Crystals of the ReO3 type: lattice parameter a, shear modulus and elastic constant C44

The table below lists the lattice parameter a, shear modulus and elastic constant C44 of 6 crystals of the ReO3 type, all calculated with PBEsol in GPAW 26.7.0.

| crystal | a (Å) | shear modulus (GPa) | C44 (GPa) |
|---|---|---|---|
| ReO3 | 3.7439 | 132 | 71 |
| OsO3 | 3.7170 | 127 | 71 |
| WO3 | 3.8012 | 130 | 70 |
| MoO3 | 3.7849 | 115 | 63 |
| WS3 | 4.6396 | 44 | 23 |
| WSe3 | 4.8876 | 32 | 15 |

Going down the group, the elastic constant C44 falls at each step: WO3 70 GPa, WS3 23 GPa, WSe3 15 GPa. Here the lattice parameter a and the elastic constant C44 tend to move in opposite directions. Check WO3 and MoO3 for yourself. WO3 has the larger lattice parameter a (3.8012 Å, against 3.7849 Å for MoO3), yet its elastic constant C44 (70 GPa) is higher than that of MoO3 (63 GPa). If we separate the 3 crystals that contain tungsten from the rest, the mean elastic constant C44 is 36 GPa for the first group and 68 GPa for the second.